Calculated lattice parameter c and lattice parameter b of crystals of space group Imma that contain copper

Listed below are 12 crystals of space group Imma that contain copper, each with its lattice parameter c and lattice parameter b as calculated with SevenNet-0 in SevenNet.

```
crystal    c (Å)  b (Å)
LiCuAg     7.269  5.691
MgZnCu     7.171  5.057
NbCoCu     6.805  4.712
AlCuSnO4   9.142  5.911
SrCuPt     7.758  5.569
InCuSnO4   9.428  6.462
LiCuAu     7.356  5.533
Li2NiCuO4  9.114  5.643
LiCuPd     7.005  5.450
CoCu2S4    9.837  6.785
TiCrCuS4   9.911  7.139
LiCuPt     7.237  5.292
```

Of the crystals listed, TiCrCuS4 has the largest lattice parameter c, 9.911 Å, and NbCoCu the smallest, 6.805 Å. As a rule, the lattice parameter b tends to be larger where the lattice parameter c is larger.

One exception is SrCuPt: its lattice parameter c is larger than that of LiCuAg (7.758 Å against 7.269 Å), yet its lattice parameter b, 5.569 Å, is smaller than that of LiCuAg, 5.691 Å. Averaged over the 3 crystals that contain oxygen, the lattice parameter c comes to 9.228 Å, while the others average 7.817 Å.